Calculated densities of states near the Fermi level for crystals that contain carbon

We calculate the densities of states near the Fermi level of 8 crystals that contain carbon with PBE, running CP2K, and collect the results in this table. Unlike the other columns, the mean atomic mass follows from the formula rather than from the calculations.

<table>
<tr><th>crystal</th><th>mean atomic mass (u)</th><th>DOS within 0.2 eV of the Fermi level (states/eV per atom)</th></tr>
<tr><td>Si5C3 (P3m1)</td><td>22.1</td><td>0.216</td></tr>
<tr><td>VAlC2 (P3m1)</td><td>25.5</td><td>0.210</td></tr>
<tr><td>Sc6InSnC2 (Fm-3m)</td><td>52.7</td><td>0.352</td></tr>
<tr><td>Sc2Cu3Ru3C2 (P4mm)</td><td>60.8</td><td>0.434</td></tr>
<tr><td>Ti2Ta2NbC5 (C2/m)</td><td>61.1</td><td>0.331</td></tr>
<tr><td>TiNbInC (P-6m2)</td><td>66.9</td><td>0.370</td></tr>
<tr><td>Zr2Mo3Sn2C3 (P3m1)</td><td>74.4</td><td>0.668</td></tr>
<tr><td>Au4C3 (R-3m)</td><td>117.7</td><td>0.469</td></tr>
</table>

The data show a tendency for the density of states near the Fermi level to follow the mean atomic mass, so crystals with a higher mean atomic mass mostly show a higher density of states near the Fermi level. Compare VAlC2 with Si5C3: VAlC2 has a higher mean atomic mass (25.5 u against 22.1 u), and still its density of states near the Fermi level is lower (0.210 states/eV per atom against 0.216 states/eV per atom). VAlC2 shows the lowest density of states near the Fermi level (0.210 states/eV per atom), while Zr2Mo3Sn2C3 shows the highest (0.668 states/eV per atom). These calculations do not show whether all of these crystals can be made, and some exist only on paper.